We calculate the longitudinal speed of sound and effective hole mass of 10 crystals of two elements. We use LDA and run the calculations in GPAW 26.7.0. The table below shows the results.

\begin{tabular}{lrr}
\hline
crystal & longitudinal speed of sound (km/s) & hole mass (mₑ) \\
\hline
SiC (zinc blende) & 12.21 & 0.505 \\
ZnS (wurtzite) & 5.58 & 0.431 \\
GaN (wurtzite) & 7.68 & 0.406 \\
GeC (zinc blende) & 8.28 & 0.348 \\
CdS (wurtzite) & 4.30 & 0.294 \\
BAs (zinc blende) & 7.82 & 0.235 \\
SnC (zinc blende) & 6.19 & 0.208 \\
ZnTe (zinc blende) & 3.92 & 0.184 \\
PbTe (rock salt) & 3.21 & 0.081 \\
GaAs (zinc blende) & 5.03 & 0.068 \\
\hline
\end{tabular}

PbTe shows the lowest longitudinal speed of sound, 3.21 km/s. SiC shows the highest, 12.21 km/s. The longitudinal speed of sound and the effective hole mass tend to rise together. A higher longitudinal speed of sound usually goes with a larger effective hole mass. An exception is BAs against ZnS. Its longitudinal speed of sound is higher (7.82 km/s against 5.58 km/s), yet its effective hole mass is smaller (0.235 mₑ against 0.431 mₑ). Another exception comes from SnC and CdS. The longitudinal speed of sound of SnC is 6.19 km/s, and that of CdS is 4.30 km/s. So SnC has the higher longitudinal speed of sound. Still, its effective hole mass of 0.208 mₑ is smaller than the 0.294 mₑ of CdS. Follow one element down its group: SiC 12.21 km/s, GeC 8.28 km/s, SnC 6.19 km/s. The longitudinal speed of sound falls at each step. The 3 crystals that contain carbon have a mean longitudinal speed of sound of 8.89 km/s. The others have a mean of 5.36 km/s.